# Results for point defects in crystals that contain titanium: defect formation energy and outward shift of the neighbours

The table below lists the defect formation energy and outward shift of the neighbours of 13 point defects in crystals that contain titanium. All values were calculated with MACE-MPA-0 in MACE.

```
crystal     crystal structure                                                                                defect  defect formation energy (eV)  mean outward shift of neighbours (Å)
BaSrTi2O6                Amm2                                             O vacancy (site 2 of 4), cell of 29 atoms                         5.114                                  0.13
SrTiO3                 I4/mcm                                             O vacancy (6-fold site), cell of 39 atoms                         4.756                                  0.15
ZrTi3O8                  C222                                             O vacancy (site 1 of 3), cell of 35 atoms                         4.729                                  0.24
TiTa3C4                P4/mmm                                            Ta vacancy (site 2 of 2), cell of 31 atoms                         4.660                                  0.04
Hf2Ti6CN7              I4/mmm                                                          Hf vacancy, cell of 31 atoms                         4.479                                  0.01
Hf2Ti2CN3                Pmm2                                    Ti vacancy (next to 2 C and 4 N), cell of 31 atoms                         4.135                                  0.08
Sr3Ti2NbO9             P4/mmm                                            Sr vacancy (site 2 of 2), cell of 29 atoms                         3.847                                  0.07
BaTiO3                 C222_1                                     Ti-on-Ba antisite (site 1 of 2), cell of 30 atoms                         2.391                                 -0.09
TiPd5Si                P4/mmm                                                   Pd-on-Ti antisite, cell of 28 atoms                         2.274                                  0.03
Ti2NbAl5                 Pmm2     Al vacancy (site 3 of 5), −3% biaxial strain in the (100) plane, cell of 31 atoms                         1.473                                 -0.03
TiMo3N4                 P-6m2  N vacancy (next to 6 Mo), +1.5% biaxial strain in the (0001) plane, cell of 31 atoms                         1.417                                 -0.09
TiVZn6                 P4/mmm                            V-on-Zn antisite (next to 4 Ti and 8 Zn), cell of 32 atoms                         0.810                                 -0.03
HfTi2Nb2N5               C2/m                                                   Hf-on-Nb antisite, cell of 30 atoms                        -1.535                                 -0.05
```

Of the crystals in the table, the O vacancy in BaSrTi2O6 has the highest defect formation energy, at 5.114 eV, and the Hf-on-Nb antisite in HfTi2Nb2N5 has the lowest, at -1.535 eV. In most cases, a larger outward shift of the neighbours goes together with a higher defect formation energy. Comparing the V-on-Zn antisite in TiVZn6 with the Ti-on-Ba antisite in BaTiO3 shows an exception. The outward shift of the neighbours of the V-on-Zn antisite in TiVZn6 is larger (-0.03 Å against -0.09 Å), while its defect formation energy is lower (0.810 eV against 2.391 eV). Averaged over the 3 crystals that contain niobium, the defect formation energy is 1.262 eV, compared with 3.477 eV for the rest. Defect energies are for neutral defects, with atoms exchanged with the pure elements.